For 9 crystals that contain sulfur, the volume per atom and density were calculated with PBE+D3(BJ). The calculations were performed with the unnamed plane-wave code, and the results are collected in the table. The column for the mean atomic mass contains no calculated results, since this quantity is determined by the formula.

```
crystal,structure,volume per atom (Å³),density (g/cm³),mean atomic mass (u)
PCS4,F-43m,22.06,2.1,29
ZnS,P6_3mc,19.42,4.2,49
ZnS,zinc blende,19.41,4.2,49
GeS,Cmcm,20.65,4.2,52
CdS,wurtzite,25.09,4.8,72
ZrSiS,PbFCl type,16.54,5.1,50
Ca2PtS2,P-3m1,21.60,5.2,68
KPt4S8,P-3m1,24.64,5.6,83
Sn4Se3S,P2_1,26.04,5.9,93
```

The largest volume per atom in the table is found for Sn4Se3S, at 26.04 Å³, and the smallest for ZrSiS, at 16.54 Å³. Where the mean atomic mass is higher, the volume per atom is mostly larger too. An exception to this trend is ZrSiS: its mean atomic mass is higher than that of PCS4 (50 u vs 29 u), yet its volume per atom is smaller (16.54 Å³ vs 22.06 Å³).